Calculated effective hole mass and minimum direct gap of crystals that contain aluminium

I ran LAK calculations in VASP for 7 crystals that contain aluminium, and the table below gives the effective hole mass and minimum direct gap that came out of them. For the structures, I took the ones previously relaxed with PBE. The mean atomic mass is listed only for reference, since it follows from the formula rather than from the calculations.

| crystal | hole mass (mₑ) | minimum direct gap (eV) | mean atomic mass (u) |
|---|---|---|---|
| YAlO3 (R-3c) | 0.985 | 5.843 | 32.8 |
| LaScAl2O6 (R32) | 1.058 | 4.426 | 33.4 |
| YAlN2 (I4_1/amd) | 0.462 | 1.841 | 36.0 |
| Al3BiO6 (R3) | 1.924 | 3.465 | 38.6 |
| Al3As2P (Imm2) | 0.319 | 2.333 | 43.6 |
| Al2CuAuO4 (P-6m2) | 0.576 | 2.628 | 47.3 |
| LuAlN2 (I4_1/amd) | 0.419 | 2.095 | 57.5 |

The effective hole mass and the minimum direct gap broadly go together here, so that a larger effective hole mass usually comes with a larger minimum direct gap. An example that does not follow the pattern is YAlN2, whose effective hole mass of 0.462 mₑ exceeds the 0.319 mₑ of Al3As2P, while the minimum direct gap of YAlN2 (1.841 eV) is smaller than that of Al3As2P (2.333 eV). Al3BiO6 is likewise out of line when set next to YAlO3. It has the larger effective hole mass of the two (1.924 mₑ, against 0.985 mₑ for YAlO3), while its minimum direct gap of 3.465 eV is smaller than the 5.843 eV found for YAlO3. If you separate out the 4 crystals that contain oxygen, their mean minimum direct gap is 4.091 eV, against 2.090 eV for the remaining ones. No crystal in the table has a minimum direct gap above that of YAlO3, which is 5.843 eV, or below that of YAlN2, which is 1.841 eV.